We take 10 crystals of three elements and compare their elastic constant C44 and minimum optical phonon frequency, calculated with MACE-MPA-0 using MACE.

```
crystal   structure  C44 (GPa)  min. optical phonon at Γ (cm⁻¹)
Nb2AgRu      P4/mmm      67.68                            67.30
CdPb2Te3      P-3m1      18.71                            32.65
Th2Au3Pd      P-6m2      15.39                            39.27
Hf3Cr2N5       R-3m      98.37                            57.92
YTlO3           R32      33.70                            91.80
Y2Mg3As4      P-43m       9.57                            48.76
AlFeCo2      P4/mmm     133.88                           190.54
AgPd2Sn       F-43m      57.20                           108.11
NiWGe        P4/nmm      56.90                            46.56
LiSbTe2        R-3m      16.30                            40.22
```

Crystals with a higher elastic constant C44 tend to have a higher minimum optical phonon frequency as well, though not in every case. Take CdPb2Te3 and Y2Mg3As4: the elastic constant C44 is higher for CdPb2Te3 (18.71 GPa against 9.57 GPa), but the minimum optical phonon frequency is lower (32.65 cm⁻¹ against 48.76 cm⁻¹). The highest elastic constant C44 belongs to AlFeCo2, at 133.88 GPa, and the lowest elastic constant C44 to Y2Mg3As4, at 9.57 GPa.